For 18 crystals of space group Pm-3m, the Grüneisen parameter, electronic permittivity and bulk modulus were calculated with PBEsol, using VASP. The results are collected in the table that follows.

| crystal | Grüneisen parameter at 300 K | electronic relative permittivity | bulk modulus (GPa) |
|---|---|---|---|
| ScAl3N4 | 2.004 | 6.6 | 241.81 |
| Mg4Se3S | 1.800 | 6.3 | 68.30 |
| SrCa3Se4 | 1.500 | 5.7 | 50.09 |
| Sr4Se3S | 1.486 | 5.3 | 47.16 |
| Sr4SeS3 | 1.477 | 5.0 | 50.98 |
| BaSr3S4 | 1.466 | 4.9 | 51.17 |
| Li8Se3S | 1.214 | 4.3 | 36.94 |
| Li8SeS3 | 1.221 | 4.1 | 40.50 |
| BaSr3O4 | 1.771 | 4.0 | 88.49 |
| Mg3CdO4 | 1.866 | 4.0 | 154.58 |
| CdPb3F8 | 2.514 | 3.3 | 84.19 |
| K8Se3S | 1.322 | 3.3 | 18.04 |
| K8SeS3 | 1.329 | 3.2 | 19.38 |
| Li4BrCl3 | 2.050 | 3.2 | 33.45 |
| Rb4BrCl3 | 1.645 | 2.4 | 15.82 |
| CsRb3Cl4 | 1.638 | 2.4 | 16.01 |
| Cs3RbF4 | 1.858 | 2.4 | 26.50 |
| CsRb3F4 | 1.760 | 2.2 | 28.26 |

Among these crystals, ScAl3N4 has the highest electronic permittivity, at 6.6, and CsRb3F4 the lowest, at 2.2. As a rule, though not without exceptions, the electronic permittivity rises with the bulk modulus.

The tendency does not hold everywhere. For Mg3CdO4, the bulk modulus is 154.58 GPa, above the 50.09 GPa of SrCa3Se4, but the electronic permittivity of Mg3CdO4, 4.0, is lower than that of SrCa3Se4, 5.7. A further departure from the trend concerns BaSr3O4 and Sr4Se3S. Although the bulk modulus of BaSr3O4 is higher, at 88.49 GPa compared with 47.16 GPa, its electronic permittivity is lower, with 4.0 against 5.3 for Sr4Se3S. The 4 crystals that contain rubidium have a mean electronic permittivity of 2.4, the others one of 4.5.